The formation energy and lattice parameter a of crystals of space group Pm-3m

Listed below are the formation energy and lattice parameter a of 8 crystals of space group Pm-3m, each of them calculated at the MS0 level with VASP.

| crystal | formation energy (eV/atom) | a (Å) |
|---|---|---|
| Sc3CuO | −1.34 | 4.34 |
| Ba3MgO | −1.09 | 5.60 |
| Sr3MgO | −1.10 | 5.33 |
| Ca3MgO | −1.19 | 4.99 |
| MgSc3O | −1.28 | 4.50 |
| Ni3PdSi8 | −0.13 | 5.49 |
| Sc3ZnO | −1.46 | 4.37 |
| NiPd3Si8 | −0.09 | 5.67 |

Of all the crystals listed, NiPd3Si8 shows the highest formation energy (−0.09 eV/atom), while the lowest formation energy belongs to Sc3ZnO (−1.46 eV/atom). Looking across the table, the lattice parameter a is mostly larger where the formation energy is higher, even if this does not hold for every pair of crystals. Sc3CuO runs against this tendency: its formation energy of −1.34 eV/atom is higher than that of Sc3ZnO (−1.46 eV/atom), yet its lattice parameter a, 4.34 Å, is smaller than the 4.37 Å found for Sc3ZnO. A steady rise in the formation energy is found along Ca3MgO −1.19 eV/atom, Sr3MgO −1.10 eV/atom, Ba3MgO −1.09 eV/atom, where one element is exchanged for the next one down its group.